The density, shear modulus, mean nearest-neighbour distance and Poisson's ratio of crystals of three elements

The table below holds 14 crystals of three elements. Its columns give the density, shear modulus, mean nearest-neighbour distance and Poisson's ratio. The values come from calculations with SevenNet-0 in SevenNet 0.13.0.

| crystal | structure | density (g/cm³) | shear modulus (GPa) | mean nearest-neighbour distance (Å) | Poisson's ratio |
|---|---|---|---|---|---|
| TaNbC2 | P-6 | 10.094 | 80.52 | 2.1366 | 0.3756 |
| TaRuO4 | P2_1/c | 9.105 | 78.96 | 2.0093 | 0.3532 |
| Nb6CN2 | P-31m | 7.860 | 66.76 | 2.1899 | 0.3798 |
| Nb3RuO8 | R-3 | 6.449 | 65.17 | 2.0516 | 0.3669 |
| FeCoNi2 | Pmm2 | 8.732 | 47.86 | 2.4567 | 0.3545 |
| NiAgRu2 | P4mm | 10.838 | 41.02 | 2.5866 | 0.3991 |
| Gd3GaO6 | Cm | 6.748 | 32.43 | 2.0884 | 0.2822 |
| Bi2SeO6 | Ccce | 7.594 | 28.96 | 1.9795 | 0.3682 |
| ZrHf3Mn8 | P3m1 | 10.379 | 26.20 | 2.5655 | 0.4279 |
| Zn3TeS2 | P3m1 | 4.633 | 20.18 | 2.4111 | 0.3503 |
| CdPbSe2 | R-3m | 7.423 | 20.10 | 2.9671 | 0.3337 |
| Ga2InSb3 | Imm2 | 5.332 | 13.80 | 2.7262 | 0.3384 |
| In4Bi3As | P-43m | 6.406 | 9.85 | 2.8264 | 0.3656 |
| Rb2SiF6 | Fm-3m | 3.270 | 7.88 | 2.0214 | 0.3055 |

The shear modulus is highest for TaNbC2 (80.52 GPa). It is lowest for Rb2SiF6 (7.88 GPa). The density and the shear modulus tend to go together. A higher density mostly comes with a higher shear modulus. One exception is ZrHf3Mn8 against Nb3RuO8. ZrHf3Mn8 has the higher density (10.379 g/cm³ against 6.449 g/cm³). Yet its shear modulus is lower: 26.20 GPa against 65.17 GPa. Split the table into two groups. The 3 crystals that contain niobium average 70.82 GPa in shear modulus. The rest average 29.75 GPa.